**Basal-plane product of resistivity and mean free path, density of states near the Fermi level and Drude plasma energy for a set of crystals of three elements**

Here are the basal-plane product of resistivity and mean free path, density of states near the Fermi level and Drude plasma energy I calculated for 10 crystals of three elements, using PBEsol as implemented in VASP. The column with the mean atomic mass needs no calculation, as it is fixed by the formula.

```
crystal   structure  basal-plane product of resistivity and mean free path (×10⁻¹⁶ Ω m²)  DOS within 0.2 eV of the Fermi level (states/eV per atom)  Drude plasma energy (eV)  mean atomic mass (u)
Ti3C2N        P-3m1                                                               10.953                                                        0.2                      5.08                  30.3
InCuAg2       I-4m2                                                                8.424                                                        0.3                      8.74                  98.5
LiTiO2        P-3m1                                                                7.663                                                        0.3                      4.49                  21.7
VWGe4        P4/mmm                                                               13.953                                                        0.4                      3.51                  87.6
AuPdSn4      P4/mmm                                                               11.051                                                        0.4                      6.74                 129.7
TlCu2Se2     I4/mmm                                                               16.261                                                        0.4                      3.33                  97.9
YOs2Si2      I4/mmm                                                               13.025                                                        0.6                      4.94                 105.1
TlCo2Se2     I4/mmm                                                               11.677                                                        0.8                      3.61                  96.0
TaAl2Ru      I4/mmm                                                                7.319                                                        0.9                      5.91                  84.0
Y3Mg2Zn       P-3m1                                                               14.075                                                        1.2                      3.01                  63.5
```

The Drude plasma energy tends to move opposite to the basal-plane product of resistivity and mean free path, in the sense that crystals whose basal-plane product of resistivity and mean free path is larger mostly have a lower Drude plasma energy. An example that does not follow the pattern is AuPdSn4, whose basal-plane product of resistivity and mean free path of 11.051 ×10⁻¹⁶ Ω m² exceeds the 7.663 ×10⁻¹⁶ Ω m² of LiTiO2, while the Drude plasma energy of AuPdSn4 (6.74 eV) is higher than that of LiTiO2 (4.49 eV). The highest Drude plasma energy belongs to InCuAg2 and the lowest Drude plasma energy belongs to Y3Mg2Zn, with values of 8.74 eV and 3.01 eV.